## Minimum direct gap and lattice parameter c across crystals of space group R-3m that contain tellurium

We calculated the minimum direct gap and lattice parameter c of 8 crystals of space group R-3m that contain tellurium. The method was r2SCAN+D3(BJ), and the runs were done in VASP 6.6.1.

```
crystal   minimum direct gap (eV)  c (Å)
As2Te2Se                     0.65  29.41
P2Te2Se                      0.54  28.89
MgTe                         2.81  21.31
GaTe                         0.90  25.27
Bi2Te2S                      0.58  30.41
LiSbTe2                      0.99  20.93
Bi2Te2Se                     0.52  30.82
InTe                         0.68  26.75
```

Now compare the lattice parameter c with the minimum direct gap. Crystals whose lattice parameter c is larger mostly have a smaller minimum direct gap. This is a tendency, not a strict rule. Not every pair follows this. For As2Te2Se, the lattice parameter c is 29.41 Å, above the 28.89 Å of P2Te2Se. But the minimum direct gap of As2Te2Se is 0.65 eV, which is larger than the 0.54 eV of P2Te2Se. MgTe has the largest minimum direct gap here, 2.81 eV. Bi2Te2Se has the smallest, 0.52 eV.